Table of minimum direct gaps: crystals of space group Cm

For 7 crystals of space group Cm, the table shows minimum direct gaps. These are results of r2SCAN calculations run in the unnamed code. Relaxation of the structures was done first, with PBE+D3(BJ). Unlike the other columns, mean atomic mass follows from the formula alone.

| crystal | minimum direct gap (eV) | mean atomic mass (u) |
|---|---|---|
| Ta2NiP3F3 | 0.4 | 63.39 |
| Mo3Se2S4 | 1.2 | 63.78 |
| Ta2PtP3F3 | 0.7 | 78.54 |
| TiPtSnSe6 | 0.4 | 92.83 |
| ScInTe3 | 1.4 | 108.52 |
| WMoTe4 | 1.1 | 131.70 |
| Bi3SbTe6 | 0.4 | 151.43 |

The mean atomic mass hardly differs between Ta2NiP3F3 and Mo3Se2S4, 63.39 u and 63.78 u. Their minimum direct gap does: 0.4 eV and 1.2 eV. In this set, the minimum direct gap does not follow the mean atomic mass in any clear way.

Whether every one of these crystals can actually be made is not something these calculations reveal. Some are known only on paper.